Table of elastic constant C12 and minimum optical phonon frequency for crystals of space group I-4m2 that contain boron

Using MACE 0.3.16 with MACE-MPA-0, the elastic constant C12 and minimum optical phonon frequency were calculated for 13 crystals of space group I-4m2 that contain boron. The table shows the results.

\begin{tabular}{lrr}
\hline
crystal & C12 (GPa) & min. optical phonon at Γ (cm⁻¹) \\
\hline
CrMoB2 & 173.04 & 141.7 \\
GaB2PN2 & 26.70 & 170.8 \\
TaNbB2O8 & 25.44 & 171.4 \\
ErCoCuB2 & 112.14 & 117.5 \\
WMoB2 & 289.57 & 133.5 \\
ScBS3 & 81.03 & 64.6 \\
Ga2InB2P5 & 35.93 & 57.4 \\
ErCoAgB2 & 115.85 & 66.5 \\
FePdB2 & 161.95 & 99.3 \\
MnMoB2 & 150.78 & 150.8 \\
ErCoAuB2 & 134.52 & 95.9 \\
In2BAsP2 & 36.15 & 40.2 \\
MnFeB2 & 178.27 & 187.6 \\
\hline
\end{tabular}

In this table, no clear link between the minimum optical phonon frequency and the elastic constant C12 can be seen. For ErCoCuB2 117.5 cm⁻¹, ErCoAgB2 66.5 cm⁻¹, ErCoAuB2 95.9 cm⁻¹, where a single element moves down its group, the minimum optical phonon frequency shows no steady trend. The minimum optical phonon frequency ranges from 40.2 cm⁻¹ for In2BAsP2 to 187.6 cm⁻¹ for MnFeB2.